The Debye temperature, shear modulus and formation energy of crystals of space group Pm that contain nitrogen from calculation

Each of the 9 crystals of space group Pm that contain nitrogen in the table has been treated with PET-MAD-S 1.6 in UPET, and the Debye temperature, shear modulus and formation energy given there are the results of these calculations.

| crystal | elastic Debye temperature (K) | shear modulus (GPa) | formation energy (eV/atom) |
|---|---|---|---|
| ZrHfCN | 570 | 160.0 | -1.59 |
| Y2Sc3Al2InN8 | 682 | 116.4 | -1.57 |
| ZrHf4TiN4 | 414 | 98.9 | -1.57 |
| YSc3Al2N6 | 686 | 95.9 | -1.77 |
| Ta2WMoCN | 365 | 93.8 | -0.51 |
| TiSi4GeN8 | 720 | 85.1 | -1.13 |
| Nb3Ga3N8 | 436 | 50.7 | -0.76 |
| AlGa5As3P2N | 382 | 46.1 | -0.39 |
| Hf2SiGe3N8 | 313 | 30.7 | -0.78 |

Crystals with a higher shear modulus tend to have a lower formation energy. The tendency is not without exceptions. Thus Y2Sc3Al2InN8 has a higher shear modulus than YSc3Al2N6 (116.4 GPa against 95.9 GPa), yet its formation energy is higher: -1.57 eV/atom compared with -1.77 eV/atom. At the upper end of the formation energy values stands AlGa5As3P2N with -0.39 eV/atom. The lower end is held by YSc3Al2N6, with -1.77 eV/atom.